## Band gap and electron affinity of films that contain oxygen

The values of band gap and electron affinity in this table are calculated, not measured. They come from r2SCANh runs in the unnamed code for 8 films that contain oxygen. All calculations start from structures that had been relaxed with PBEsol.

| crystal | crystal structure | film | band gap (eV) | electron affinity (eV) |
|---|---|---|---|---|
| VTlO3(010) | Pbcm | 16.4 Å | 3.67 | 4.01 |
| InCuO2(11-20) | R-3m | 5.0 Å | 1.22 | 3.75 |
| GaInO3(100) | C2/m | 6.4 Å | 3.45 | 4.20 |
| Cs2CuAuO2(010) | C2/m | 5.8 Å | 1.79 | 0.60 |
| La3YO6(11-20) | P3m1 | 3.8 Å | 3.90 | 0.90 |
| HfSiO4(010) | Cmmm | 6.5 Å | 3.53 | 4.72 |
| Mg3ZnO4(110) | P4/mmm | 10.6 Å | 3.92 | 1.57 |
| HfCdO3(11-20) | R3c | 8.3 Å | 3.53 | 3.49 |

The electron affinity ranges from 0.60 eV for Cs2CuAuO2(010) to 4.72 eV for HfSiO4(010). The band gap and the electron affinity show no clear relation in this table.